For 10 crystals with the rock-salt structure that contain tellurium, I calculated the lattice parameter a and density with SevenNet-l3i5 in SevenNet. The results are in the table below. The mean atomic mass is simply derived from the formula and is not a calculated result.

| crystal | mean atomic mass (u) | a (Å) | density (g/cm³) |
|---|---|---|---|
| MgTe | 75.95 | 5.9759 | 4.728 |
| CrTe | 89.80 | 5.7202 | 6.373 |
| CuTe | 95.57 | 5.4856 | 7.691 |
| ZnTe | 96.49 | 5.7714 | 6.668 |
| GeTe | 100.11 | 6.0118 | 6.121 |
| AsTe | 101.26 | 5.9367 | 6.429 |
| CdTe | 120.00 | 6.1338 | 6.908 |
| SbTe | 124.68 | 6.3372 | 6.508 |
| PbTe | 167.40 | 6.5677 | 7.850 |
| BiTe | 168.29 | 6.5089 | 8.107 |

The lattice parameter a ranges from 5.4856 Å for CuTe to 6.5677 Å for PbTe. The lattice parameter a and the mean atomic mass tend to rise together: crystals with a larger lattice parameter a mostly show a higher mean atomic mass. This does not hold for MgTe and CuTe. The lattice parameter a of MgTe is larger, at 5.9759 Å against 5.4856 Å, but its mean atomic mass is lower, at 75.95 u against 95.57 u. The series AsTe 5.9367 Å, SbTe 6.3372 Å, BiTe 6.5089 Å varies a single element down its group, and the lattice parameter a grows with each step.